### Computed density of states near the Fermi level, density, mean nearest-neighbour distance and formation energy for crystals of space group Cmme

Listed below are 15 crystals of space group Cmme with their density of states near the Fermi level, density, mean nearest-neighbour distance and formation energy, all calculated with r2SCAN using VASP.

```
crystal    DOS within 0.2 eV of the Fermi level (states/eV per atom)  density (g/cm³)  mean nearest-neighbour distance (Å)  formation energy (eV/atom)
AgMo                                                            0.55             10.2                                2.688                        0.27
Cd3AsP                                                          0.12              5.9                                2.697                        0.04
TaW                                                             0.69             17.9                                2.741                       −0.04
WMo                                                             0.49             14.7                                2.736                        0.00
AlMo                                                            0.61              6.6                                2.665                       −0.02
HfCoPtSi2                                                       0.39             11.2                                2.388                       −0.76
HfCoNiSi2                                                       0.52              8.9                                2.350                       −0.74
HfCoIrSi2                                                       0.34             11.3                                2.385                       −0.81
Al2CuIr                                                         0.07              9.7                                2.543                       −0.74
MgCuO2                                                          0.26              5.3                                2.014                       −1.86
Zn3AsP                                                          0.12              5.3                                2.464                       −0.05
AlW                                                             0.56             11.2                                2.673                        0.09
HfCoRuSi2                                                       0.55              9.2                                2.395                       −0.71
Fe2Ni                                                           0.80              8.3                                2.423                       −0.01
TiMo                                                            1.30              7.3                                2.671                       −0.01
```

The formation energy ranges from −1.86 eV/atom for MgCuO2 to 0.27 eV/atom for AgMo. Most crystals with a larger mean nearest-neighbour distance also show a higher formation energy. An exception appears when TaW is compared with AlW. With a mean nearest-neighbour distance of 2.741 Å against 2.673 Å, TaW has the larger mean nearest-neighbour distance, while its formation energy (−0.04 eV/atom) is lower than that of AlW (0.09 eV/atom). A similar exception appears for WMo relative to AgMo. Its mean nearest-neighbour distance is larger (2.736 Å against 2.688 Å), while its formation energy is lower (0.00 eV/atom against 0.27 eV/atom). The mean formation energy is 0.06 eV/atom for the 4 crystals that contain molybdenum and −0.51 eV/atom for the others.